# Volume per atom and bulk modulus for crystals that contain arsenic

This table holds 9 crystals that contain arsenic. Its columns give the volume per atom and bulk modulus. All values came from PBE calculations in VASP.

| crystal | volume per atom (Å³) | bulk modulus (GPa) |
|---|---|---|
| ZrAs (rock salt) | 20.5 | 118.77 |
| B6Sb3AsP2 (P31m) | 15.3 | 118.17 |
| Al2In2AsP3 (Pmm2) | 24.1 | 67.05 |
| AsTe (rock salt) | 26.1 | 63.65 |
| AlIn4As4P (R3m) | 27.7 | 53.36 |
| Mg2CdAsCl3 (P4/mmm) | 22.9 | 48.97 |
| Ga3InSb2As2 (Amm2) | 28.3 | 48.24 |
| MgSnAs2 (P3m1) | 28.7 | 43.17 |
| Ca2Cd2SbAsI2 (Fmm2) | 42.4 | 15.78 |

Of all the crystals, ZrAs reached the highest bulk modulus: 118.77 GPa. Ca2Cd2SbAsI2 had the lowest bulk modulus: 15.78 GPa. A larger volume per atom generally went with a lower bulk modulus. This was a tendency, not a strict rule. An exception appeared with AsTe. Its volume per atom of 26.1 Å³ exceeded the 22.9 Å³ of Mg2CdAsCl3. Its bulk modulus of 63.65 GPa was nonetheless higher than that of Mg2CdAsCl3, which was 48.97 GPa.